Below are 13 crystals of space group Immm that contain oxygen with their volume per atom and net spin moment per atom, all computed at the PBEsol level using VASP 6.6.1.

```
crystal    volume per atom (Å³)  net moment per atom (μB)
WMoSi2O8                    9.4                     0.025
Ru3SiO8                     9.7                     0.113
Li2CuO2                     9.7                     0.194
NbVRu2O8                   10.5                     0.088
V2MoSnO8                   10.8                     0.333
TiNb2VO8                   10.9                     0.203
Ti2MoSnO8                  11.1                     0.159
Cr2SnPbO8                  11.2                     0.333
W2MoSnO8                   11.5                     0.151
HfTiTa2O8                  11.6                     0.101
Hf3VO8                     11.7                     0.083
Ca2FeO3                    12.1                     0.417
Sr3Ni2O5                   13.4                     0.077
```

The largest volume per atom in the table belongs to Sr3Ni2O5 (13.4 Å³), the smallest to WMoSi2O8 (9.4 Å³). For these crystals, knowing the volume per atom says little about the net spin moment per atom. For Ti2MoSnO8 and Cr2SnPbO8, the volume per atom barely differs (11.1 Å³, 11.2 Å³), while the net spin moment per atom does (0.159 μB, 0.333 μB).